**Computed density of states near the Fermi level, distance to the site's neighbours and change in volume per atom across point defects in crystals that contain selenium**

Here are 15 point defects in crystals that contain selenium, with their density of states near the Fermi level, distance to the site's neighbours and change in volume per atom as calculated with r2SCAN+D3(BJ) using VASP.

```
crystal,crystal structure,defect,DOS within 0.4 eV of the Fermi level (states/eV per atom),mean distance to neighbours (Å),change in volume (%)
ZrSe3,P2_1/m,25% La,0.3,3.022,6.589
HfPtTeSe3,Pm,16.7% I,0.4,2.847,4.927
TiSe2,CdI2 type,"La-doped, cell of 27 atoms",0.2,2.895,4.843
PtSe2,CdI2 type,"Ti-doped, cell of 27 atoms",0.2,2.569,3.413
Pt2Se3S,Pm,12.5% Sb,0.3,2.654,3.063
Pt2TeSe3,P3m1,8.33% I,0.4,2.743,2.529
Bi3Se4,R-3m,"I-doped, cell of 28 atoms",0.4,3.272,2.067
ZrHf2TiSe8,P-3m1,12.5% Bi,0.2,3.148,1.969
Ta2W2TeSe7,Cm,"I-doped, cell of 24 atoms",0.3,2.785,1.460
PtTeSe,P-3m1,12.5% Bi,0.3,2.731,0.258
Pt3TeSe5,P3m1,"Al-doped, cell of 36 atoms",0.2,2.567,-0.185
NbMo3Se8,P-6m2,"As-doped, cell of 36 atoms",0.3,2.528,-0.508
HfTaSe4,P-3m1,"As-doped, cell of 24 atoms",0.3,2.625,-1.155
TiMoTe2Se2,P3m1,"P-doped, cell of 24 atoms",0.3,2.391,-1.185
MoTeSe,Pmn2_1,25% As,0.3,2.525,-5.229
```

As a rule, distance to the site's neighbours and change in volume per atom rise together in this table. The tendency has exceptions, among them I-doped Ta2W2TeSe7 and Ti-doped PtSe2. Although the distance to the site's neighbours of I-doped Ta2W2TeSe7 is larger, at 2.785 Å against 2.569 Å, its change in volume per atom is smaller: 1.460 % against 3.413 %.